# Calculated values of mean nearest-neighbour distance and layer spacing: sheets that contain oxygen

Listed here are 8 sheets that contain oxygen together with their mean nearest-neighbour distance and layer spacing, as calculated in GPAW at the r2SCAN+D3(BJ) level.

```
crystal                  form  mean nearest-neighbour distance (Å)  layer spacing (Å)
BiClO                2 layers                                 2.56               7.49
MgSn3O4              2 layers                                 2.07               4.62
PtO2                 2 layers                                 2.03               4.16
IrO2       parallel, O over O                                 2.00               4.67
CdMoTeO6             2 layers                                 1.85               9.02
Ge2CO2               3 layers                                 1.83               6.09
As2O3                2 layers                                 1.79               4.55
Si3GeC2O4            2 layers                                 1.72               6.15
```

The layer spacing and the mean nearest-neighbour distance do not appear to be related in any consistent way here. In terms of layer spacing, CdMoTeO6 comes top with 9.02 Å and PtO2 bottom with 4.16 Å.